### Change in volume per atom and distance to the site's neighbours in a set of point defects in crystals that contain vanadium

This section reports calculated values of the change in volume per atom and distance to the site's neighbours for 8 point defects in crystals that contain vanadium. All calculations were carried out in the chgnet package at the CHGNet 0.3.0 level.

\begin{tabular}{lrrrr}
\hline
crystal & crystal structure & defect & change in volume (\%) & mean distance to neighbours (Å) \\
\hline
V2Mn & CdI2 type & Ti-doped, cell of 27 atoms & 2.05 & 2.750 \\
ZrVCN & P3m1 & 11.1\% P & 2.63 & 2.401 \\
Ta3VO10 & Pm & 10\% N & 1.25 & 2.002 \\
LiVNiO4 & Cmcm & Cd-doped, cell of 28 atoms & 4.02 & 2.238 \\
VGaC2 & Cm & 20\% W & 1.82 & 2.052 \\
TiV2MoO10 & P4mm & 5\% Cl & 5.03 & 2.297 \\
VO2 & P4\_2/mnm & 12.5\% W & 3.47 & 1.951 \\
VF3 & R-3c & 12.5\% Hf & 3.44 & 2.012 \\
\hline
\end{tabular}

The crystals Ti-doped V2Mn and VO2 with 12.5% W mark the two ends of the range in distance to the site's neighbours, with 2.750 Å and 1.951 Å, respectively. The change in volume per atom and the distance to the site's neighbours do not appear to be related in any systematic way for these crystals.